## Data for films with (11-20) faces: surface energy and band gap

I used Quantum ESPRESSO 7.5 with PBEsol to calculate the surface energy and band gap of 15 films with (11-20) faces. The table collects the results.

```
crystal            crystal structure    film  surface energy (J/m²)  band gap (eV)
BaHfS3(11-20)                   P3m1   6.7 Å                    0.1            2.0
MnHgSeS(11-20)                  P3m1   4.1 Å                    0.3            0.5
GaInAsP(11-20)                   R3m   4.1 Å                    0.5            1.7
ZnBe3Se2S2(11-20)                R3m   5.4 Å                    0.5            1.8
Al5Sb4As(11-20)                  R3m   6.4 Å                    0.7            0.0
Sc2SeSO(11-20)                P6_3mc   7.1 Å                    0.7            1.7
ZnCdO2(11-20)                   P3m1   8.4 Å                    0.7            0.7
AlAs(11-20)                 wurtzite  18.0 Å                    0.7            1.4
Al3P2N(11-20)                   P3m1   5.4 Å                    0.8            0.7
Li2Pt(11-20)                  P6/mmm   6.3 Å                    1.1            0.0
InAlN2(11-20)                    R3m   9.9 Å                    1.5            0.9
Ni2Ge(11-20)                P6_3/mmc   4.0 Å                    1.6            0.0
NbSiC2(11-20)                    R3m   9.6 Å                    1.9            0.0
CoRu(11-20)                     R-3m   9.0 Å                    3.0            0.0
TaVN2(11-20)                   P-6m2   7.1 Å                    3.3            0.0
```

As a rule, the band gap falls as the surface energy rises in this table, though not in every case. I note Sc2SeSO(11-20) and MnHgSeS(11-20) as one departure from the rule. The surface energy of Sc2SeSO(11-20) (0.7 J/m²) is higher than that of MnHgSeS(11-20) (0.3 J/m²), and still its band gap, 1.7 eV, is larger than 0.5 eV. The same break occurs between InAlN2(11-20) and Al5Sb4As(11-20), too. In my data InAlN2(11-20) has a surface energy of 1.5 J/m² and Al5Sb4As(11-20) one of 0.7 J/m², so the surface energy of InAlN2(11-20) is higher. Even so, the band gap of InAlN2(11-20) comes out at 0.9 eV, which is larger than the 0.0 eV of Al5Sb4As(11-20). For the crystals that contain sulfur, 4 in all, the surface energy averages 0.4 J/m², while the others average 1.4 J/m². No crystal here has a surface energy above that of TaVN2(11-20) (3.3 J/m²) or below that of BaHfS3(11-20) (0.1 J/m²).